**Density of states near the Fermi level and formation energy of crystals of four elements, computed values**

Listed here are 8 crystals of four elements together with their density of states near the Fermi level and formation energy, which were computed with PBE+D3(BJ) using VASP.

| crystal | DOS within 0.2 eV of the Fermi level (states/eV per atom) | formation energy (eV/atom) |
|---|---|---|
| NbSbI4Cl4 (Pmmm) | 0.30 | -0.875 |
| ZrHfTe2S2 (Pm) | 0.21 | -1.257 |
| GaSbTeSe2 (Pm) | 0.32 | -0.255 |
| NbPtTe2Se2 (P3m1) | 0.57 | -0.321 |
| VMoSe2S2 (P3m1) | 0.30 | -0.842 |
| TiMoTe2S2 (P3m1) | 0.43 | -0.754 |
| TaMoTe2Se2 (P-6m2) | 0.84 | -0.430 |
| TaNbTe2Se2 (Cm) | 0.78 | -0.606 |

The density of states near the Fermi level and the formation energy tend to rise together: where the density of states near the Fermi level is higher, the formation energy is mostly higher too. This is not without exceptions. TaNbTe2Se2, whose density of states near the Fermi level of 0.78 states/eV per atom is higher than that of GaSbTeSe2 (0.32 states/eV per atom), has a formation energy of -0.606 eV/atom, which is lower than the -0.255 eV/atom of GaSbTeSe2. The density of states near the Fermi level ranges from 0.21 states/eV per atom for ZrHfTe2S2 up to 0.84 states/eV per atom for TaMoTe2Se2.